For 15 point defects in crystals that contain germanium we calculated the distance to the site's neighbours and change in volume per atom with PET-OMat-S, using UPET 0.3.1, and collected the results in the table below.

| crystal | crystal structure | defect | mean distance to neighbours (Å) | change in volume (%) |
|---|---|---|---|---|
| Si2GeN4 | Pm | 25% Sb | 2.068 | 8.137 |
| Pt2SiGe | Pmc2_1 | Zn-doped, cell of 32 atoms | 2.741 | 0.137 |
| Si5Ge | Imm2 | 10% As | 2.453 | 1.203 |
| SiGe3 | Cm | Al-doped, cell of 32 atoms | 2.452 | 0.285 |
| SiGe | P2_1/m | S-doped, +2% biaxial strain in the (001) plane, cell of 32 atoms | 2.536 | 0.038 |
| Hf2Ge | I4/mcm | 25% Zr | 3.227 | 0.943 |
| Si7Ge | Cm | 3.57% Mg | 2.576 | 2.020 |
| Ge | P6_3/mmc | H-doped, cell of 48 atoms | 2.451 | -1.411 |
| MgGeP2 | I-42d | 25% Ag | 2.500 | -0.735 |
| TiFe6Ge6 | P6/mmm | 16.7% Si | 2.587 | -1.944 |
| Si3Ge2Sn | P3m1 | Mg-doped, cell of 24 atoms | 2.578 | -0.593 |
| GeO2 | P4_2/mnm | Bi-doped, cell of 24 atoms | 2.161 | 7.994 |
| Si5Ge6Pb | P3m1 | 20% Ga | 2.511 | 1.622 |
| RuGeS | Pmn2_1 | 25% Mn | 2.385 | -1.368 |
| GeSn | Pm | 6.25% P | 2.602 | -0.193 |

The largest change in volume per atom here is that of Si2GeN4 with 25% Sb, 8.137 %, and the smallest is that of TiFe6Ge6 with 16.7% Si, -1.944 %. We see no clear connection between the distance to the site's neighbours and the change in volume per atom of these crystals.